The values below are calculated, not measured. They give the band gaps of 8 crystals with the half-Heusler structure, from PBE runs in Quantum ESPRESSO. The atomic positions and cells had been relaxed with PBEsol before these runs. The mean atomic mass is not a calculated result. It follows from the formula.

```
crystal  mean atomic mass (u)  band gap (eV)
TiPtSn                 120.55          0.818
ZrCoBi                 119.71          1.021
ZrPtGe                 119.64          1.263
NiReP                   91.96          0.000
ZrNiSn                  89.54          0.512
ZnGaSb                  85.62          0.000
MgAgSb                  84.64          0.000
ZnNiSb                  81.94          0.000
```

The band gap averages 0.932 eV over the 3 crystals that contain zirconium. Over the other crystals it averages 0.164 eV. The table shows a trend. When the mean atomic mass is higher, the band gap is mostly larger too. Among the departures from this tendency is TiPtSn. Its mean atomic mass of 120.55 u exceeds the 119.64 u of ZrPtGe, whereas its band gap (0.818 eV) is smaller than the 1.263 eV found for ZrPtGe.